For each of 9 point defects in crystals that contain potassium, change in volume per atom and gap between filled and empty levels are given. These were obtained with r2SCAN, run in the unnamed code.

| crystal | crystal structure | defect | change in volume (%) | gap between filled and empty levels (eV) |
|---|---|---|---|---|
| K2PtC2 | P-3m1 | N-doped, cell of 30 atoms | 0.2 | 0.00 |
| K3I2Cl | P-3m1 | S-doped, cell of 24 atoms | -2.1 | 0.00 |
| KNaMg2F6 | P4/mmm | 16.7% O | 2.4 | 0.00 |
| K2NbSbO6 | Pmm2 | Ba-doped, cell of 40 atoms | 3.0 | 0.00 |
| KFeSe2 | C2/c | Co-doped, cell of 32 atoms | -0.6 | 0.46 |
| KNbO3 | Amm2 | 16.7% S | 14.4 | 1.27 |
| K2PdBr4 | P4/mmm | Cl-doped, cell of 28 atoms | -0.9 | 1.44 |
| K3NbO8 | I-42m | N-doped, cell of 24 atoms | 1.2 | 2.03 |
| K2Na3Br5 | I4/mmm | Rb-doped, cell of 50 atoms | 0.9 | 4.78 |

KNbO3 with 16.7% S has the largest change in volume per atom in the table, at 14.4 %. S-doped K3I2Cl has the smallest, at -2.1 %. The change in volume per atom and the gap between filled and empty levels appear unrelated here. The 3 crystals that contain niobium have a mean change in volume per atom of 6.2 %, the others a mean of 0.0 %.